Calculations with GLLB-SC, carried out in GPAW, gave the band gaps of 9 crystals that contain germanium shown in the table. The geometries used here were taken from earlier relaxations with LDA. The mean atomic mass in the table was obtained from the chemical formula and was not a result of the calculations.

```
crystal     structure  mean atomic mass (u)  band gap (eV)
Sc2GeTe3Se       Imm2                  89.2            0.5
TiGeO4         Pmn2_1                  30.7            3.7
Mg2TiGeO6          R3                  26.5            5.8
SiGeO4         Pmn2_1                  27.5            5.5
Si5GeN8            Pm                  23.2            6.5
SiGeO4             C2                  27.5            7.9
GeSnO4         Pmn2_1                  42.6            3.3
Ge2TeS             Cm                  76.2            0.7
SiGeO4         I4_1md                  27.5            5.6
```

In most cases, a larger band gap was accompanied by a lower mean atomic mass. The trend was broken by SiGeO4 (C2) and Mg2TiGeO6: although the band gap was larger for SiGeO4 (C2) (7.9 eV) than for Mg2TiGeO6 (5.8 eV), the mean atomic mass of SiGeO4 (C2) was higher, at 27.5 u against 26.5 u. A mean band gap of 6.4 eV was found for the 4 crystals that contain silicon, against 2.8 eV for the others.